## Computed electron affinity, band gap and mean nearest-neighbour distance for films that contain oxygen

The table lists 16 films that contain oxygen with their electron affinity, band gap and mean nearest-neighbour distance. All values come from r2SCAN calculations run in VASP.

```
crystal,crystal structure,film,electron affinity (eV),band gap (eV),mean nearest-neighbour distance (Å)
Ge2N2O(110),Cmc2_1,9.8 Å,4.297,2.5,1.7725
ZnSi2SnO6(001),C2/c,5.1 Å,2.572,4.5,1.6861
MgZnO2(010),Cm,4.9 Å,3.152,2.6,1.9002
In2O3(0001),R-3c,12.1 Å,4.599,1.8,2.0903
LaLuO3(001),P2_1/m,13.3 Å,0.969,3.2,2.2287
TiO2(001),C2/m,6.3 Å,4.220,3.0,1.8593
Ta2ZnO6(100),P4_2/mnm,9.5 Å,4.277,3.7,1.9081
AgReO4(001),I4_1/a,11.6 Å,5.137,2.2,1.8739
HfSnO4(100),Cmmm,10.2 Å,5.872,1.7,2.0158
GeO2(0001),P3_221,5.7 Å,5.797,2.7,1.6948
GaInO3(11-20),R3c,5.3 Å,5.160,1.8,1.9556
Nb2O5(110),C2/m,7.3 Å,3.959,3.1,1.8324
CdTiO3(10-11),R-3,13.0 Å,3.236,3.2,1.9295
MgTiO3(001),C2/m,6.4 Å,3.571,3.5,1.9081
Au2O3(010),Fdd2,9.6 Å,6.306,0.4,1.9762
Zn2CdO3(110),I4/mmm,4.5 Å,4.238,0.9,2.1224
```

Put the electron affinity next to the band gap. Where the electron affinity is larger, the band gap is mostly smaller. Ta2ZnO6(100) and MgZnO2(010) break the pattern. The electron affinity of Ta2ZnO6(100) is larger: 4.277 eV against 3.152 eV. But its band gap is larger: 3.7 eV against 2.6 eV.

Ta2ZnO6(100) and Zn2CdO3(110) almost match in electron affinity: 4.277 eV against 4.238 eV. In band gap they differ clearly: 3.7 eV against 0.9 eV. In the table, ZnSi2SnO6(001) has the largest band gap. That value is 4.5 eV. At the other end sits Au2O3(010), with 0.4 eV.